For 8 point defects in crystals that contain sulfur, maximum gap near the Fermi level, distance to the site's neighbours and change in volume per atom were calculated with LDA in VASP and are given in the table.

| crystal | crystal structure | defect | max. gap near the Fermi level (eV) | mean distance to neighbours (Å) | change in volume (%) |
|---|---|---|---|---|---|
| ZnCdSeS | R3m | I-doped, cell of 28 atoms | 1.050 | 2.83 | 3.70 |
| SnS2 | CdI2 type | Ca-doped, cell of 27 atoms | 0.508 | 2.71 | -2.10 |
| S | P3_121 | Br-doped, +1.5% biaxial strain in the (0001) plane, cell of 24 atoms | 0.928 | 2.64 | -0.60 |
| In2S3 | R-3c | 25% Cd | 0.801 | 2.63 | 0.08 |
| Al2CdS4 | spinel | Bi-doped, cell of 28 atoms | 0.949 | 2.62 | 3.01 |
| CdS | Imm2 | 25% As, +0.75% biaxial strain in the (110) plane | 0.582 | 2.56 | 1.35 |
| WMoS4 | P-3m1 | 4.17% Cl | 0.380 | 2.48 | -0.45 |
| Zn2SeS | P3m1 | 25% P | 0.555 | 2.34 | 0.02 |

A tendency showed between change in volume per atom and maximum gap near the Fermi level: the two mostly rose together. CdS with 25% As and Br-doped S did not fit the tendency. CdS with 25% As had the larger change in volume per atom, 1.35 % against -0.60 %, and still the smaller maximum gap near the Fermi level, 0.582 eV against 0.928 eV. Of the crystals listed, I-doped ZnCdSeS had the largest maximum gap near the Fermi level, 1.050 eV, and WMoS4 with 4.17% Cl the smallest maximum gap near the Fermi level, 0.380 eV.